For 7 crystals that contain calcium we calculated the band gap, density of states near the Fermi level and mean nearest-neighbour distance with LDA, using GPAW, and the results are collected in the table below. The mean atomic mass listed in the table is taken from the formula rather than from the calculations.

| crystal | band gap (eV) | DOS within 0.2 eV of the Fermi level (states/eV per atom) | mean nearest-neighbour distance (Å) | mean atomic mass (u) |
|---|---|---|---|---|
| CaPd (CsCl type) | 0.00 | 0.39 | 2.96 | 73.25 |
| CaIr2 (cubic Laves) | 0.00 | 0.93 | 2.78 | 141.51 |
| CaGa5 (P-6m2) | 0.00 | 0.55 | 2.77 | 64.78 |
| CaRu2Ge2 (I4/mmm) | 0.00 | 0.47 | 2.56 | 77.50 |
| CaZnBeGe2 (P4/nmm) | 0.00 | 0.18 | 2.48 | 51.95 |
| CaBe2Ge2 (P4/nmm) | 0.00 | 0.16 | 2.44 | 40.67 |
| CaFe2As2 (I4/mmm) | 0.00 | 0.48 | 2.43 | 60.32 |

- The largest mean nearest-neighbour distance in the table belongs to CaPd, at 2.96 Å, while CaFe2As2 has the smallest, at 2.43 Å.
- On the whole, crystals with a higher mean atomic mass also tend to have a larger mean nearest-neighbour distance, although the trend is not without exceptions.
- A counterexample is CaIr2, whose mean atomic mass (141.51 u) is higher than that of CaPd (73.25 u) but whose mean nearest-neighbour distance (2.78 Å) is smaller than the value for CaPd (2.96 Å).